This table summarises the elastic constant C33, longitudinal speed of sound and elastic constant C12 of 11 crystals of space group P-6m2. The values are not measured but were calculated with PET-OMat-S in UPET.

| crystal | C33 (GPa) | longitudinal speed of sound (km/s) | C12 (GPa) |
|---|---|---|---|
| SiC | 853 | 12.01 | 147 |
| Ti4AlPbC2 | 249 | 6.30 | 71 |
| Li6CS | 99 | 6.30 | 55 |
| FeCo2Ni | 239 | 5.35 | 145 |
| ScZrInC | 138 | 5.24 | 62 |
| Co2NiIr | 353 | 5.20 | 143 |
| CaLiAs | 92 | 4.98 | 29 |
| LaLuO3 | 313 | 4.94 | 93 |
| Ni2CuPt | 300 | 4.83 | 148 |
| InNi3Bi | 213 | 4.03 | 120 |
| AgSn3 | 72 | 2.99 | 48 |

The elastic constant C12 ranges from 29 GPa for CaLiAs to 148 GPa for Ni2CuPt. In general, the elastic constant C33 increases with the elastic constant C12, although the correspondence is not strict. FeCo2Ni departs from this tendency. Its elastic constant C12 is higher than that of LaLuO3 (145 GPa against 93 GPa), yet its elastic constant C33 is lower (239 GPa against 313 GPa). With an elastic constant C12 of 147 GPa, SiC closely matches FeCo2Ni (145 GPa), but the elastic constant C33 of SiC, 853 GPa, is clearly distinct from the 239 GPa of FeCo2Ni. A mean elastic constant C12 of 139 GPa is found for the 4 crystals that contain nickel, as against 72 GPa for the rest of the table.